The calculations cover 15 crystals that contain lithium. They were run with CHGNet 0.3.0 in the chgnet package. The table collects the resulting volume per atom and density. Unlike the other columns, the mean atomic mass is not computed. It is taken from the formula.

```
crystal,structure,volume per atom (Å³),mean atomic mass (u),density (g/cm³)
LiSiNO,Pca2_1,10.01,16.26,2.7
Li2VAlO4,Pmmn,10.22,19.48,3.2
LiCl,wurtzite,21.57,21.20,1.6
NaLiMg2V2O8,Amm2,11.93,22.03,3.1
LiMnO2,Pmmn,9.71,23.47,4.0
Li2MgMn3O8,R-3m,10.35,23.64,3.8
LiGaSeS,I2_12_12_1,22.32,46.92,3.5
LiPd,CsCl type,13.46,56.68,7.0
Cs2LiLaCl6,P4/mmm,32.77,62.44,3.2
LiI,wurtzite,33.81,66.92,3.3
LiInAg2,Heusler,18.38,84.38,7.6
LiIn2Rh,Heusler,17.46,84.87,8.1
LiAgSn2,P-3m1,24.71,88.06,5.9
LiIn2CuTe4,I-4,32.42,101.32,5.2
LiAu,CsCl type,15.40,101.95,11.0
```

The range of the density runs from 1.6 g/cm³ for LiCl to 11.0 g/cm³ for LiAu. A higher mean atomic mass usually means a higher density in this table. The link is a tendency, not an exact one.

Compare Cs2LiLaCl6 with LiMnO2. The mean atomic mass of Cs2LiLaCl6 is higher, 62.44 u against 23.47 u. But the density of Cs2LiLaCl6 is lower, 3.2 g/cm³ against 4.0 g/cm³. Why is Cs2LiLaCl6 less dense than LiMnO2? Not because its atoms are lighter, since they are not. The cause is space: 32.77 Å³ per atom in Cs2LiLaCl6, 9.71 Å³ in LiMnO2. Density divides mean atomic mass by volume per atom. The larger volume wins. The 3 crystals that contain indium have a mean density of 7.0 g/cm³. The others have a mean of 4.4 g/cm³.